Using SIESTA 5.4.2 with BLYP, we computed minimum direct gaps for 10 crystals that contain nitrogen. The values follow. Relaxation of the structures was done earlier with r2SCAN. The mean atomic mass is taken from the formula rather than computed.

```
crystal           minimum direct gap (eV)  mean atomic mass (u)
AlN (wurtzite)                      4.719                    20
Zn2PN3 (Cmc2_1)                     3.874                    34
Al5GaN6 (P4/mmm)                    3.249                    24
NaNO2 (Imm2)                        2.587                    17
TaZn2N3 (Cmc2_1)                    2.444                    59
Sc4Al3N7 (R-3m)                     1.636                    26
VZn2N3 (Cmc2_1)                     1.457                    37
MoN2 (P6_3/mmc)                     1.234                    41
YN (rock salt)                      0.682                    51
NbN (I4_1md)                        0.662                    53
```

AlN shows the largest minimum direct gap here (4.719 eV), while NbN shows the smallest (0.662 eV). Crystals whose mean atomic mass is higher tend to have a smaller minimum direct gap. Compared with MoN2, TaZn2N3 has a higher mean atomic mass (59 u, 41 u) and still a larger minimum direct gap (2.444 eV, 1.234 eV).